Below are the effective electron mass and minimum direct gap of 8 crystals that contain scandium. All values come from LDA calculations run in CP2K.

\begin{tabular}{lrrr}
\hline
crystal & structure & electron mass (mₑ) & minimum direct gap (eV) \\
\hline
Sc3AlInN5 & R3m & 0.44 & 1.542 \\
ScAlP2 & P3m1 & 0.79 & 1.674 \\
ScAlCu2O4 & P-3m1 & 0.61 & 2.147 \\
ScInO3 & P3m1 & 0.36 & 2.275 \\
Sc2Al2GaN5 & R3m & 1.34 & 2.977 \\
ScInO3 & R32 & 0.35 & 3.099 \\
Sc2GaInO6 & R3 & 0.44 & 3.316 \\
YScB2O6 & R-3 & 1.44 & 4.615 \\
\hline
\end{tabular}

- Comparing the minimum direct gap with the effective electron mass across the table shows no clear pattern.
- The 4 crystals that contain aluminium have a mean minimum direct gap of 2.085 eV, compared with 3.326 eV for the others.
- Looking at the minimum direct gap, YScB2O6 comes out on top with 4.615 eV, and Sc3AlInN5 comes last with 1.542 eV.